### Point defects in crystals that contain sulfur, calculated distance to the site's neighbours and substitution energy

For 13 point defects in crystals that contain sulfur, the distance to the site's neighbours and substitution energy were calculated with PBE in VASP. The values are given below.

```json
[
  {"crystal": "ZnHgTeS", "crystal structure": "Pmm2", "defect": "Al-doped, cell of 32 atoms", "mean distance to neighbours (Å)": 2.493, "substitution energy (eV)": 0.063},
  {"crystal": "LaCeTa2S2", "crystal structure": "P4mm", "defect": "Sc-doped, cell of 24 atoms", "mean distance to neighbours (Å)": 2.729, "substitution energy (eV)": 0.338},
  {"crystal": "Bi2Sb2Te3S3", "crystal structure": "–", "defect": "Ge-doped, sheet, cell of 20 atoms", "mean distance to neighbours (Å)": 2.966, "substitution energy (eV)": 0.580},
  {"crystal": "Zn2Hg2SeS3", "crystal structure": "P3m1", "defect": "In-doped, cell of 48 atoms", "mean distance to neighbours (Å)": 2.638, "substitution energy (eV)": 0.749},
  {"crystal": "AlInS3", "crystal structure": "R32", "defect": "Sn-doped, cell of 30 atoms", "mean distance to neighbours (Å)": 2.702, "substitution energy (eV)": 0.901},
  {"crystal": "Cu3AuSO", "crystal structure": "R3m", "defect": "P-doped, cell of 24 atoms", "mean distance to neighbours (Å)": 2.186, "substitution energy (eV)": 1.016},
  {"crystal": "Ge3TeSeS", "crystal structure": "Cm", "defect": "Sb-doped, cell of 24 atoms", "mean distance to neighbours (Å)": 2.774, "substitution energy (eV)": 1.129},
  {"crystal": "Sn2Pb2SeS3", "crystal structure": "R3m", "defect": "P-doped, cell of 32 atoms", "mean distance to neighbours (Å)": 2.859, "substitution energy (eV)": 1.168},
  {"crystal": "Lu2CdS4", "crystal structure": "spinel", "defect": "Tl-doped, cell of 28 atoms", "mean distance to neighbours (Å)": 2.709, "substitution energy (eV)": 1.182},
  {"crystal": "Cd5HgTe5S", "crystal structure": "P3m1", "defect": "Sb-doped, cell of 36 atoms", "mean distance to neighbours (Å)": 2.796, "substitution energy (eV)": 1.549},
  {"crystal": "ZnCdSeS", "crystal structure": "R3m", "defect": "Ag-doped, cell of 28 atoms", "mean distance to neighbours (Å)": 2.611, "substitution energy (eV)": 1.646},
  {"crystal": "Hf2S", "crystal structure": "Cmcm", "defect": "Br-doped, −0.75% biaxial strain in the (11-20) plane, cell of 24 atoms", "mean distance to neighbours (Å)": 2.720, "substitution energy (eV)": 2.601},
  {"crystal": "AlGaCdS4", "crystal structure": "P2", "defect": "Sb-doped, cell of 28 atoms", "mean distance to neighbours (Å)": 2.715, "substitution energy (eV)": 2.694}
]
```

The distance to the site's neighbours is of no clear help in judging the substitution energy for these crystals. Similar distance to the site's neighbours, different substitution energy: Sc-doped LaCeTa2S2 has 2.729 Å and 0.338 eV, Sb-doped AlGaCdS4 has 2.715 Å and 2.694 eV. Mean substitution energy: 1.768 eV for the 4 crystals that contain cadmium, 0.949 eV for all others. Substitution energy: maximum for Sb-doped AlGaCdS4 (2.694 eV), minimum for Al-doped ZnHgTeS (0.063 eV).